## Computed values for crystals that contain chlorine: elastic constant C12 and density

Here is what I got for 14 crystals that contain chlorine. The table lists their elastic constant C12 and density, all calculated with PET-OMat-S in UPET.

| crystal | C12 (GPa) | density (g/cm³) |
|---|---|---|
| Cd2AsCl (P3m1) | 35.26 | 4.5 |
| CsRbAl2Cl6 (F-43m) | 13.91 | 2.7 |
| Cs2KLiCl4 (P4mm) | 14.28 | 2.6 |
| Cd2BiCl (R-3m) | 39.09 | 6.6 |
| Bi2SbCl (R-3m) | 60.53 | 8.1 |
| K2CdCl4 (I4/mmm) | 7.57 | 2.5 |
| VWCl2F6 (Fm-3m) | 64.32 | 4.6 |
| Rb2Na2PCl (R-3m) | 7.92 | 2.0 |
| RbKLiInCl6 (F-43m) | 16.17 | 2.8 |
| Mg3NCl3 (Pm-3m) | 35.63 | 2.7 |
| Li3BrCl2 (I4/mmm) | 9.83 | 2.6 |
| BaHfPCl (R3m) | 28.17 | 6.2 |
| Rb2TaCl6 (Fm-3m) | 9.66 | 3.4 |
| K3BaSe2Cl (P4/mmm) | 7.62 | 2.6 |

The density ranges from 2.0 g/cm³ for Rb2Na2PCl up to 8.1 g/cm³ for Bi2SbCl. I see a tendency for a higher density to come with a higher elastic constant C12, with a few entries that don't follow it. It doesn't hold for every pair. For Rb2TaCl6 I get a density of 3.4 g/cm³ and an elastic constant C12 of 9.66 GPa, for Cs2KLiCl4 a density of 2.6 g/cm³ and an elastic constant C12 of 14.28 GPa, so Rb2TaCl6 has the higher density but its elastic constant C12 is lower. Taking only the 4 crystals that contain potassium, the average density is 2.6 g/cm³. The remaining crystals average 4.3 g/cm³. Whether all of these crystals can be made is not something these calculations show. Some of them exist only on paper.